This entry covers 10 crystals of space group P4/mmm that contain fluorine. Their elastic constant C13 and lattice parameter a come from PBEsol calculations run in the unnamed plane-wave code.

| crystal | C13 (GPa) | a (Å) |
|---|---|---|
| SnSF2 | 1.1 | 4.1952 |
| HfSF2 | 13.9 | 4.1269 |
| ZrSF2 | 14.5 | 4.1574 |
| YInF6 | 16.7 | 4.2483 |
| BaYSe2F | 16.9 | 5.5284 |
| TiSF2 | 26.2 | 3.8784 |
| K2MnCoF6 | 47.7 | 4.0737 |
| SrMgF4 | 48.1 | 3.7547 |
| Ag2ClF | 49.2 | 3.7245 |
| Cu2ClF | 77.2 | 3.4722 |

Of all the crystals listed, Cu2ClF comes out with the highest elastic constant C13 (77.2 GPa), while SnSF2 has the lowest (1.1 GPa). In general, where the elastic constant C13 is higher, the lattice parameter a is smaller, with some exceptions. BaYSe2F and HfSF2 go against this: BaYSe2F has an elastic constant C13 of 16.9 GPa and HfSF2 one of 13.9 GPa, but the lattice parameter a is 5.5284 Å for BaYSe2F and 4.1269 Å for HfSF2, so that of BaYSe2F is larger. On average, the elastic constant C13 comes to 13.9 GPa for the 4 crystals that contain sulfur and to 42.6 GPa for the remaining ones. YInF6 and BaYSe2F have nearly the same elastic constant C13 (16.7 GPa and 16.9 GPa) but clearly different lattice parameters a (4.2483 Å and 5.5284 Å). In the series TiSF2 26.2 GPa, ZrSF2 14.5 GPa, HfSF2 13.9 GPa, only one element changes, moving down its group, and the elastic constant C13 goes down at every step.